SIESTA was used with LDA to calculate substitution energy and change in volume per atom. The calculations cover 10 point defects in crystals that contain oxygen. The table below gives the results.

| crystal | crystal structure | defect | substitution energy (eV) | change in volume (%) |
|---|---|---|---|---|
| Ba2AlSbO6 | Fm-3m | Cd-doped, cell of 40 atoms | 7.04 | 4.4 |
| MgO2 | Pa-3 | Pb-doped, cell of 48 atoms | 5.21 | 3.9 |
| HfSnO4 | Pmn2_1 | Bi-doped, cell of 24 atoms | 2.87 | 3.2 |
| SnO2 | Cmmm | Sb-doped, +1% biaxial strain in the (110) plane, cell of 24 atoms | 1.45 | 0.6 |
| Na3ClO | Pm-3m | Br-doped, cell of 40 atoms | 0.19 | 0.6 |
| CdSn5O6 | Pmm2 | F-doped, cell of 24 atoms | −0.71 | 0.0 |
| TiSnO4 | Cmmm | V-doped, cell of 24 atoms | 2.54 | −0.7 |
| Bi2BrClO2 | P4mm | Cd-doped, cell of 24 atoms | 2.14 | −1.2 |
| Sr2HfSnO6 | I4/m | Al-doped, cell of 40 atoms | −1.85 | −2.0 |
| GeSn3O8 | Immm | Ga-doped, cell of 24 atoms | 1.17 | −2.0 |

In this table, a larger change in volume per atom tends to go with a higher substitution energy. The tendency has exceptions. The tendency does not hold for every pair. For Br-doped Na3ClO, the change in volume per atom is larger than for Cd-doped Bi2BrClO2 (0.6 % and −1.2 %), but the substitution energy is lower (0.19 eV and 2.14 eV). A further exception concerns Sb-doped SnO2 and V-doped TiSnO4. Of the two, Sb-doped SnO2 has the larger change in volume per atom: 0.6 % compared with −0.7 %. Yet the substitution energy of Sb-doped SnO2 is lower than that of V-doped TiSnO4: 1.45 eV compared with 2.54 eV.

The workflow treats the defects as neutral. The reference for exchanged atoms is the pure elements.